## Scandium vacancies: maximum shift of a host atom and outward shift of the neighbours

Shown below are 6 scandium vacancies with their maximum shift of a host atom and outward shift of the neighbours. All values were calculated with MACE-MPA-0 using MACE 0.3.16.

```
crystal   crystal structure                                      defect  max. shift of a host atom (Å)  mean outward shift of neighbours (Å)
YSc3AlN5                 Cm  Sc vacancy (site 1 of 3), cell of 49 atoms                          0.224                                 0.164
ScAl3N4                Pmm2                Sc vacancy, cell of 31 atoms                          0.263                                 0.224
Sc3AlN4               Pm-3m                Sc vacancy, cell of 31 atoms                          0.117                                 0.080
Sc5Al2N7               C2/m  Sc vacancy (site 2 of 3), cell of 41 atoms                          0.158                                 0.121
Sc2GaN3                P3m1  Sc vacancy (site 3 of 4), cell of 35 atoms                          0.374                                 0.183
Y2Sc3N5                C2/m  Sc vacancy (site 1 of 2), cell of 29 atoms                          0.241                                 0.212
```

The outward shift of the neighbours ranges from 0.080 Å for the Sc vacancy in Sc3AlN4 to 0.224 Å for the Sc vacancy in ScAl3N4. The outward shift of the neighbours generally follows the maximum shift of a host atom. A larger maximum shift of a host atom usually comes with a larger outward shift of the neighbours, though not in every case. The Sc vacancy in Sc2GaN3 and the Sc vacancy in ScAl3N4 go against this tendency. The maximum shift of a host atom of the Sc vacancy in Sc2GaN3 is larger (0.374 Å against 0.263 Å), while its outward shift of the neighbours is smaller: 0.183 Å against 0.224 Å.